PBEsol calculations in the unnamed code give the density, maximum atomic spin moment, magnetocrystalline anisotropy energy and volume per atom of the 6 crystals of two elements listed here.

```
crystal           density (g/cm³)  max. spin moment of an atom (μB)  magnetic anisotropy, positive for an easy axis (meV/atom)  volume per atom (Å³)
MnGa4 (Im-3m)                 6.6                              0.56                                                      0.000                  16.7
FePt3 (P4/mmm)               18.6                              3.27                                                      0.112                  14.3
FePd3 (P4/mmm)               11.1                              3.31                                                      0.009                  14.0
Mn3Al (P6_3/mmc)              7.0                              1.00                                                     -0.165                  11.5
Mn3Ga (P6_3/mmc)              8.6                              1.01                                                     -0.162                  11.3
FeCo (CsCl type)              8.7                              2.74                                                      0.000                  11.0
```

Magnetocrystalline anisotropy energy and density tend to rise together, with a higher magnetocrystalline anisotropy energy mostly paired with a higher density. Exceptions exist. For MnGa4, the magnetocrystalline anisotropy energy is 0.000 meV/atom and the density 6.6 g/cm³, for Mn3Ga they are -0.162 meV/atom and 8.6 g/cm³, so the magnetocrystalline anisotropy energy of MnGa4 is higher while its density is lower.